Table of work function, surface energy and density of states near the Fermi level for films that contain nickel

For 10 films that contain nickel, the work function, surface energy and density of states near the Fermi level were calculated with PBEsol, using GPAW, and are collected in the table.

| crystal | crystal structure | film | work function (eV) | surface energy (J/m²) | DOS within 0.2 eV of the Fermi level (states/eV per atom) |
|---|---|---|---|---|---|
| FeNi4(100) | C2/m | 3.6 Å | 5.0 | 2.72 | 1.594 |
| MnCoNiPd(110) | Pmm2 | 6.4 Å | 4.9 | 1.98 | 0.959 |
| Ni3Pd(010) | P2_1/m | 7.2 Å | 5.0 | 2.32 | 1.700 |
| HfNi(010) | Cmcm | 4.9 Å | 3.8 | 1.88 | 0.898 |
| NiCu(11-20) | R-3m | 8.6 Å | 4.6 | 2.39 | 1.101 |
| LuNi4As2(001) | P4_2/mnm | 5.6 Å | 4.4 | 1.85 | 0.977 |
| NiPtSi(110) | half-Heusler | 9.7 Å | 5.1 | 1.72 | 0.419 |
| NiPtSi2(100) | Pmn2_1 | 10.5 Å | 5.0 | 1.87 | 0.346 |
| Ni2SiGe(100) | P2_1 | 4.6 Å | 4.7 | 0.89 | 0.419 |
| Al3NiRu(110) | I4mm | 4.3 Å | 4.7 | 1.83 | 0.555 |

Of the listed crystals, Ni3Pd(010) has the highest density of states near the Fermi level, at 1.700 states/eV per atom, and NiPtSi2(100) the lowest, at 0.346 states/eV per atom. In general, the density of states near the Fermi level is higher where the surface energy is higher. An exception is seen for HfNi(010) and LuNi4As2(001): HfNi(010) has the higher surface energy of the two (1.88 J/m² against 1.85 J/m²), yet its density of states near the Fermi level is lower (0.898 states/eV per atom against 0.977 states/eV per atom). A second departure is seen between NiPtSi2(100) and Al3NiRu(110). The surface energy is higher for NiPtSi2(100) (1.87 J/m²) than for Al3NiRu(110) (1.83 J/m²), whereas the density of states near the Fermi level is lower for NiPtSi2(100) (0.346 states/eV per atom) than for Al3NiRu(110) (0.555 states/eV per atom). The 3 crystals that contain silicon have a mean density of states near the Fermi level of 0.395 states/eV per atom, against 1.112 states/eV per atom for the remaining crystals. Although the surface energy is almost equal for HfNi(010) (1.88 J/m²) and NiPtSi2(100) (1.87 J/m²), the density of states near the Fermi level differs clearly, at 0.898 states/eV per atom against 0.346 states/eV per atom.